## Table of band gaps for crystals that contain silver

This table holds band gaps for 15 crystals that contain silver. The values come from PBE0 calculations run in PySCF. Before these calculations, the structures were relaxed with PBE. Unlike the other columns, the mean atomic mass comes from the formula and was not calculated.

\begin{tabular}{lrrr}
\hline
crystal & structure & band gap (eV) & mean atomic mass (u) \\
\hline
LiAgCl2 & P3m1 & 4.07 & 46 \\
KAg2PS4 & I-42m & 2.81 & 52 \\
AgI & rock salt & 2.09 & 117 \\
BaAg2SnSe4 & I222 & 1.39 & 98 \\
AgBiS2 & R-3m & 1.53 & 95 \\
CuAgBr2 & P-4m2 & 2.03 & 83 \\
AgCl & wurtzite & 3.00 & 72 \\
AgCl & rock salt & 2.58 & 72 \\
AgBr & zinc blende & 2.76 & 94 \\
CuAgHgI4 & P222 & 1.68 & 126 \\
KIn2AgSe4 & I-4 & 1.84 & 87 \\
CuAg2TeS3I & Cm & 2.15 & 79 \\
KAg2SbS4 & I-42m & 2.02 & 63 \\
AgCl & CsCl type & 2.28 & 72 \\
AgBiSe2 & R-3m & 1.10 & 119 \\
\hline
\end{tabular}

Crystals with a higher mean atomic mass mostly have a smaller band gap. AgBr and KAg2SbS4 go against this. The mean atomic mass is 94 u for AgBr and 63 u for KAg2SbS4, while the band gap is 2.76 eV for AgBr and 2.02 eV for KAg2SbS4, so AgBr has the larger band gap despite its higher mean atomic mass. The mean atomic mass hardly differs between AgBiS2 and AgBr, at 95 u and 94 u, while the band gap is 1.53 eV for AgBiS2 and 2.76 eV for AgBr. For the 4 crystals that contain chlorine, the mean band gap is 2.98 eV. For all other crystals it is 1.95 eV.